The following table contains calculated values: the minimum direct gaps of 14 crystals that contain sulfur, obtained with LDA in CP2K 2026.2. The crystal structures had been relaxed with PBEsol before these calculations. Of the quantities listed, only the mean atomic mass is obtained from the formula rather than from the calculations.

```
crystal            mean atomic mass (u)  minimum direct gap (eV)
Zn5PbS6 (P3m1)                       61                     0.97
Pb5Te2Se2S (R3m)                    148                     0.36
ZnS (wurtzite)                       49                     2.00
MgIn2S4 (spinel)                     55                     1.60
ZrSO (P2_13)                         46                     2.97
Na3AsS4 (I-43m)                      34                     1.22
MgS (P6_3mc)                         28                     3.04
Ag2S (Cmcm)                          83                     0.92
GaInTeS (Pmn2_1)                     86                     0.96
NaBS2 (P2_1/c)                       24                     1.98
Cd6SeS5 (P3m1)                       76                     0.50
Mg2ZnHgS4 (Cm)                       55                     1.16
ZnCd3S4 (P3m1)                       66                     1.00
Cu6Hg3As4S12 (R3)                    67                     0.32
```

MgS shows the largest minimum direct gap in the table (3.04 eV), while the smallest belongs to Cu6Hg3As4S12 (0.32 eV). A tendency can be seen in the table: a larger minimum direct gap mostly comes with a lower mean atomic mass. GaInTeS and Cu6Hg3As4S12 form an exception: with minimum direct gap values of 0.96 eV and 0.32 eV, the mean atomic mass of GaInTeS (86 u) is higher than that of Cu6Hg3As4S12 (67 u).